# Computed densities of states near the Fermi level of crystals of space group P-3m1

The following table summarizes calculated densities of states near the Fermi level for 15 crystals of space group P-3m1. The calculations employed PBEsol as implemented in GPAW. The mean atomic mass is fixed by the chemical formula and therefore does not depend on the calculations.

| crystal | DOS within 0.2 eV of the Fermi level (states/eV per atom) | mean atomic mass (u) |
|---|---|---|
| InCuSn2 | 0.36 | 103.95 |
| ZrV2N3 | 0.68 | 39.19 |
| Cu2Ag | 0.29 | 78.32 |
| Al2CuAg | 0.38 | 56.34 |
| ZnPb2Te3 | 0.08 | 143.76 |
| MgAl2 | 0.41 | 26.09 |
| GaIn2Sb3 | 0.59 | 110.77 |
| AlAuSn2 | 0.38 | 115.34 |
| Cu5Pt | 0.33 | 85.47 |
| CrFeP2 | 0.69 | 42.45 |
| Sr2TiVTe6 | 0.78 | 103.96 |
| Hg3Sb2 | 0.43 | 169.06 |
| Nb3CN2 | 0.43 | 53.12 |
| CuPtSn2 | 0.36 | 124.01 |
| TiAlMoC | 0.31 | 45.70 |

For the crystals listed, the density of states near the Fermi level shows no evident dependence on the mean atomic mass.